# Calculated values for point defects in crystals that contain sulfur: defect formation energy and gap between filled and empty levels

The table that follows gives calculated values of defect formation energy and gap between filled and empty levels for 9 point defects in crystals that contain sulfur. All calculations were run in GPAW with PBEsol.

| crystal | crystal structure | defect | defect formation energy (eV) | gap between filled and empty levels (eV) |
|---|---|---|---|---|
| AlGaIn2S6 | R3 | In vacancy (site 2 of 2), cell of 29 atoms | 4.98 | 0.0 |
| SnS2 | – | S-on-Sn antisite, sheet, cell of 36 atoms | 3.37 | 1.4 |
| Zn3SeS2 | P3m1 | S-on-Zn antisite (site 5 of 6), cell of 36 atoms | 3.34 | 1.1 |
| AlCuS2 | I-42d | Cu-on-Al antisite, cell of 32 atoms | 2.47 | 0.0 |
| Ga4TeSeS2 | – | Ga vacancy (next to 1 Ga, 2 S and 1 Te), sheet, cell of 31 atoms | 2.04 | 0.0 |
| Sb2Te2S | – | S vacancy, sheet, cell of 34 atoms | 1.37 | 0.2 |
| CrCuS2 | R3m | Cr-on-Cu antisite, cell of 28 atoms | 0.71 | 0.0 |
| Ge2SeS | Cm | S-on-Se antisite, cell of 36 atoms | -0.07 | 0.3 |
| Pb2SeS | P3m1 | S-on-Se antisite, cell of 36 atoms | -0.12 | 1.0 |

No clear relation between defect formation energy and gap between filled and empty levels emerges from this table.

Each defect is taken as neutral, and its energy is stated for atoms exchanged with the pure elements.